HSE06@PBE calculations in GPAW 26.7.0 give the minimum direct gaps of the 17 crystals that contain tantalum listed here. Before these calculations, all structures had been relaxed with r2SCAN. The mean atomic mass needs no calculation beyond the formula. Whether each of these crystals can actually be made is not shown by such calculations, and some are known only on paper.

```
crystal,structure,minimum direct gap (eV),mean atomic mass (u)
Na2TaNbO6,R3,4.7,42
Na2TaNbO6,Pmm2,4.1,42
K2TaNbO6,C2,5.9,45
LiTaO3,Pnma,4.6,47
NaTaO3,Pnma,4.1,50
TaNbO5,I4mm,3.2,51
TaHO2,P4/mmm,2.8,53
TaSbO5,P2/m,3.4,55
NaTaN2,R-3m,3.2,58
Ta2O5,I4/mmm,3.5,63
Cs2TaNbO6,Fm-3m,3.3,64
Ta3SbN4O4,Cm,3.7,65
TaNO,P2_1/c,3.5,70
Ba2TaBiO6,Amm2,1.7,76
Ba2TaBiO6,C2/m,3.7,76
Ta3N5,Imm2,2.7,77
TaAgN2,R-3m,2.3,79
```

Mean atomic mass and minimum direct gap tend to move in opposite directions, a higher mean atomic mass mostly paired with a smaller minimum direct gap. Ba2TaBiO6 (C2/m) and TaHO2 run against this: Ba2TaBiO6 (C2/m) has the higher mean atomic mass (76 u against 53 u), yet its minimum direct gap is larger (3.7 eV against 2.8 eV). For the 14 crystals that contain oxygen, the mean minimum direct gap is 3.7 eV. For the rest it is 2.7 eV.